For 6 crystals of space group P6_3/mmc that contain selenium, the lattice parameter a, band gap and formation energy given here were calculated with r2SCAN+rVV10, using VASP.

| crystal | a (Å) | band gap (eV) | formation energy (eV/atom) |
|---|---|---|---|
| NiSe2 | 3.487 | 0.00 | −0.1567 |
| SnSe2 | 3.807 | 0.00 | −0.1731 |
| CrSe2 | 3.200 | 0.54 | −0.4260 |
| WSe2 | 3.299 | 1.12 | −0.6068 |
| MoSe2 | 3.309 | 0.98 | −0.7514 |
| HfSe2 | 3.653 | 0.22 | −1.3527 |

At 3.807 Å, the lattice parameter a of SnSe2 is the largest listed here. The smallest value, 3.200 Å, is that of CrSe2. As a rule, though with some exceptions, the crystals with the larger lattice parameters a have the smaller band gaps. Not every pair follows the pattern. For WSe2 and CrSe2, the lattice parameters a are 3.299 Å and 3.200 Å, so WSe2 has the larger lattice parameter a, yet the band gaps are 1.12 eV and 0.54 eV, and the band gap of WSe2 is the larger one. Moving one element down its group gives the series CrSe2 3.200 Å, MoSe2 3.309 Å, WSe2 3.299 Å, and along it the lattice parameter a changes direction.